Sheets that contain tin: layer spacing, mean nearest-neighbour distance, energy above the bulk and band gap

The table lists layer spacing, mean nearest-neighbour distance, energy above the bulk and band gap for 11 sheets that contain tin. All values were calculated with LDA in SIESTA.

| crystal | form | layer spacing (Å) | mean nearest-neighbour distance (Å) | energy above the bulk (J/m²) | band gap (eV) |
|---|---|---|---|---|---|
| HfSnTe2Se2 | 2 layers | 6.3816 | 2.72 | 0.2 | 0.00 |
| ZrSn3S8 | 2 layers | 5.5750 | 2.56 | 0.3 | 0.54 |
| GeSn2Se3S3 | 2 layers | 5.6495 | 2.56 | 0.3 | 0.44 |
| SnSe2 | 2 layers | 5.7927 | 2.72 | 0.3 | 0.55 |
| TiSn2S6 | 2 layers | 5.5463 | 2.49 | 0.3 | 0.30 |
| TaSnSe4 | 2 layers | 5.8191 | 2.59 | 0.3 | 0.00 |
| CuSn3O4 | 2 layers | 4.6043 | 2.06 | 0.4 | 0.00 |
| ZnSn3O4 | 2 layers | 4.6187 | 2.10 | 0.4 | 1.14 |
| MgSn3O4 | 2 layers | 4.6638 | 2.10 | 0.5 | 1.07 |
| Sn2SeS | 4 layers | 5.6674 | 2.67 | 0.6 | 0.34 |
| SnO | 5 layers | 4.6727 | 2.23 | 0.6 | 0.00 |

The trend is positive. A larger mean nearest-neighbour distance usually comes with a larger layer spacing. SnSe2 and TaSnSe4 form an exception. SnSe2 has a larger mean nearest-neighbour distance (2.72 Å against 2.59 Å). Its layer spacing is smaller all the same (5.7927 Å against 5.8191 Å).